For 17 crystals of space group Pnma, the shear modulus and mean nearest-neighbour distance given here were computed at the PBEsol level using the unnamed code.

\begin{tabular}{lrr}
\hline
crystal & shear modulus (GPa) & mean nearest-neighbour distance (Å) \\
\hline
Sc2O3 & 81 & 2.0859 \\
YScO3 & 86 & 2.1057 \\
GdScO3 & 85 & 2.1150 \\
CuPSe & 28 & 2.2270 \\
NiSi & 85 & 2.2635 \\
CrP & 150 & 2.2832 \\
AgSbS & 13 & 2.4623 \\
TaNiIr & 67 & 2.4776 \\
IrGe & 63 & 2.4818 \\
PdGe & 52 & 2.4836 \\
GaIr & 50 & 2.5413 \\
LaScSe3 & 31 & 2.7065 \\
LaInSe3 & 21 & 2.7524 \\
BaZrSe3 & 28 & 2.7584 \\
Ca3GeS & 22 & 2.7702 \\
CsSnCl3 & 8 & 2.8251 \\
CaCuBi & 31 & 2.8372 \\
\hline
\end{tabular}

Taken as a whole, the entries with a higher shear modulus show a smaller mean nearest-neighbour distance in most cases. One departure concerns CaCuBi and AgSbS. The shear modulus is 31 GPa for CaCuBi and 13 GPa for AgSbS, while the mean nearest-neighbour distance is 2.8372 Å and 2.4623 Å respectively, so the mean nearest-neighbour distance of CaCuBi is larger despite the higher shear modulus. The mean nearest-neighbour distance is largest for CaCuBi and smallest for Sc2O3, with values of 2.8372 Å and 2.0859 Å respectively.